Crystals of space group R-3m compared by Fermi velocity and density

We take 13 crystals of space group R-3m and compare their Fermi velocity and density, calculated with AM05 using SIESTA.

```
crystal  mean Fermi velocity (×10⁵ m/s)  density (g/cm³)
NiPt                                3.3            16.29
AgRu                                3.7            11.69
Nb2CN                               7.2             8.10
Cd2NF                               2.3             7.41
AlAg                               10.2             6.89
TiZn                                3.8             6.23
Cd2PCl                              5.4             5.51
CdGeN2                              2.6             5.46
ZrC                                 2.1             5.18
LiVO2                               2.9             4.51
CaGa2                               7.4             4.16
LiTiO2                              3.8             4.02
CaSi2                               4.1             2.43
```

The density spans from CaSi2, at 2.43 g/cm³, to NiPt, at 16.29 g/cm³. There is no clear pattern between density and Fermi velocity across these crystals.